### Table of calculated volume per atom and Young's modulus for crystals that contain hafnium

Calculations with SevenNet-l3i5 in SevenNet were carried out for 11 crystals that contain hafnium. The table gives the resulting volume per atom and Young's modulus.

```
crystal        structure  volume per atom (Å³)  Young's modulus (GPa)
ZrHf2Si4SnO16       Immm                  10.4                 318.97
MgHf4Pt             C2/m                  20.6                  66.85
Zr2HfSnO8            P-1                  13.0                 223.32
HfTiV2O8            Immm                  11.0                 237.47
HfTiGe2           P2_1/m                  17.4                 126.33
HfCoNi2Si4            Pm                  13.8                 138.96
Zr2Hf2Ni7Ge6        Fmmm                  14.2                 158.55
HfSiGe2O8           P2/m                  10.0                 322.40
ZrHf3N2               Cc                  15.8                 154.60
HfTiSbP            P-6m2                  19.5                 121.38
HfTi2TaO8           Cmmm                  11.6                 230.60
```

The Young's modulus ranges from 66.85 GPa for MgHf4Pt to 322.40 GPa for HfSiGe2O8. As a rule, the crystals whose volume per atom is larger are those whose Young's modulus is lower. The tendency is not without exceptions. One departure from the trend concerns Zr2Hf2Ni7Ge6 and HfCoNi2Si4. With a volume per atom of 14.2 Å³, Zr2Hf2Ni7Ge6 lies above HfCoNi2Si4 at 13.8 Å³, but its Young's modulus, 158.55 GPa, is higher than that of HfCoNi2Si4, 138.96 GPa. Dividing the table into the 5 crystals that contain oxygen and the remainder gives mean Young's moduli of 266.55 GPa and 127.78 GPa, respectively.